This table lists 6 crystals of two elements with their effective electron mass, effective hole mass and band gap. All values were calculated with rVV10 in the unnamed plane-wave code.

| crystal | structure | electron mass (mₑ) | hole mass (mₑ) | band gap (eV) |
|---|---|---|---|---|
| BiI | C2/m | 0.1 | 0.4 | 0.4 |
| AsSe2 | C2 | 0.3 | 0.4 | 0.8 |
| HfS2 | CdI2 type | 0.6 | 0.7 | 1.0 |
| TlF | rock salt | 0.3 | 0.5 | 1.9 |
| PbBr2 | P6_3mc | 0.4 | 0.8 | 2.2 |
| SnO | Cmce | 0.3 | 1.0 | 1.3 |

At the top end of the band gap range stands PbBr2 with 2.2 eV. The bottom end is BiI with 0.4 eV. On the whole, effective hole mass follows band gap: where the band gap is larger, the effective hole mass tends to be larger. One exception is TlF: its band gap is larger than that of HfS2 (1.9 eV against 1.0 eV), yet its effective hole mass is smaller, at 0.5 mₑ against 0.7 mₑ.